### Density, volume per atom, minimum optical phonon frequency and formation energy of crystals that contain palladium

We calculated the density, volume per atom, minimum optical phonon frequency and formation energy of 14 crystals that contain palladium with PET-OMAD-S, using UPET 0.3.1, and the results are collected in the following table.

```
crystal     structure  density (g/cm³)  volume per atom (Å³)  min. optical phonon at Γ (cm⁻¹)  formation energy (eV/atom)
PdPtTe4        P2_1/c             9.43                  23.8                               46                     −0.2710
Pd2SnBi         P-6m2            10.75                  20.9                               98                     −0.4217
LaPd2As2       I4/mmm             8.73                  19.1                               31                     −0.9279
Ag2PdSn          Pmmn            10.69                  17.1                               55                     −0.2165
AgAuPd6Sn4       C2/m            11.64                  16.9                               29                     −0.4492
Hf3Pd5         P4/mmm            13.17                  16.8                               54                     −0.7939
TiHgPd2       Heusler            11.99                  16.0                              114                     −0.4369
Au3Pd2Ir         C2/m            17.70                  15.6                               75                      0.1139
Ti2Pd3WGe3       Amm2             9.97                  15.1                               93                     −0.5099
PdRuGe2        Pmc2_1             9.74                  15.0                               92                     −0.4219
Pd2W           I4/mmm            14.81                  14.8                              127                      0.0341
TaPdSi           Pnma            11.88                  14.7                               86                     −0.6924
ZrVPd2Si4        Pmmm             6.85                  14.2                               34                     −0.5816
NaLiPdH4        I-4m2             3.01                  11.1                              154                     −0.2825
```

In the present data, the formation energy gives no reliable indication of the density. Of all entries, Au3Pd2Ir shows the highest density, 17.70 g/cm³, and NaLiPdH4 the lowest, 3.01 g/cm³.